I calculated the band gap and effective electron mass of 6 crystals of two elements with PBE+D3(BJ) in CP2K, and the table below lists the results. I used structures relaxed with r2SCAN as input for these calculations. The mean atomic mass is determined by the formula and is not a computed result.

| crystal | structure | band gap (eV) | mean atomic mass (u) | electron mass (mₑ) |
|---|---|---|---|---|
| SiO2 | P6_222 | 5.68 | 20.03 | 0.5 |
| InF3 | R-3c | 4.15 | 42.95 | 0.5 |
| Cs2Te3 | Cmc2_1 | 0.52 | 129.72 | 0.4 |
| InCl3 | R-3c | 2.02 | 55.29 | 0.4 |
| InBr3 | R-3c | 1.17 | 88.63 | 0.3 |
| Na3Sb | P6_3/mmc | 0.48 | 47.68 | 0.1 |

I see the effective electron mass and the band gap rising together in most cases: a crystal with a larger effective electron mass usually has a larger band gap. Cs2Te3 does not fit this: its effective electron mass is larger than that of InBr3 (0.4 mₑ against 0.3 mₑ), yet its band gap is smaller (0.52 eV against 1.17 eV). I find the effective electron mass decreasing at every step of the series InF3 0.5 mₑ, InCl3 0.4 mₑ, InBr3 0.3 mₑ.